The table below gives the volume per atom and formation energy of 9 crystals of space group R3m, calculated with PBEsol in VASP. Mean atomic masses are derived from the formulas and are not outputs of the calculations.

```
crystal      volume per atom (Å³)  mean atomic mass (u)  formation energy (eV/atom)
Hf2Ti2CN3                  10.561                  63.3                     -1.7125
LiFeNi3AgO8                 9.892                  33.9                     -1.0271
Cu5SeS4                    17.419                  52.5                     -0.1854
Ge3Sn2Pb2C                 26.764                 110.2                      0.5255
SrZrPd2Bi2                 24.848                 134.9                     -0.6988
Zr2TaNb2N5                 10.978                  61.9                     -1.5003
ScGaHgO4                   12.520                  54.2                     -2.0352
In5SbP2N2                  22.628                  78.6                      0.1136
Zr2SiN4                    11.628                  38.1                     -1.3663
```

- As a rule, the volume per atom is larger where the formation energy is higher, though the trend is not strict.
- One exception is LiFeNi3AgO8. Its formation energy of -1.0271 eV/atom is higher than the -2.0352 eV/atom of ScGaHgO4, but its volume per atom, 9.892 Å³, is smaller than that of ScGaHgO4, 12.520 Å³.
- Among these crystals, Ge3Sn2Pb2C has the highest formation energy (0.5255 eV/atom) and ScGaHgO4 the lowest (-2.0352 eV/atom).